Crystals that contain iodine: maximum atomic spin moments

The maximum atomic spin moments below are computed values. We got them with LDA in VASP 6.6.1, for 6 crystals that contain iodine. We didn't relax the structures in this step. They'd been relaxed with PBE before. One column doesn't come from the calculations: the mean atomic mass. You get that from the formula.

```
crystal      structure  max. spin moment of an atom (μB)  mean atomic mass (u)
ScV2IN2          P-6m2                               0.0                  50.3
VHI           P6_3/mmc                               2.5                  59.6
MnCdPI            P3m1                               3.5                  81.3
Ba2CuI2Cl4      I4/mmm                               0.0                  81.5
Mn2Cd2AsPI2       P3m1                               3.8                  86.8
MnCdAsI           P3m1                               3.8                  92.3
```

MnCdPI and Ba2CuI2Cl4 have nearly equal mean atomic masses, 81.3 u and 81.5 u. Their maximum atomic spin moments differ clearly, 3.5 μB and 0.0 μB. Put the mean atomic mass next to the maximum atomic spin moment. Mostly, when one goes up, so does the other.

Here's an exception. The mean atomic mass of Ba2CuI2Cl4, 81.5 u, is higher than the 59.6 u of VHI. Even so, the maximum atomic spin moment of Ba2CuI2Cl4 is smaller: 0.0 μB, where VHI has 2.5 μB. Now group them. Crystals that contain cadmium: 3 of them, mean maximum atomic spin moment 3.7 μB. All the others: mean maximum atomic spin moment 0.8 μB.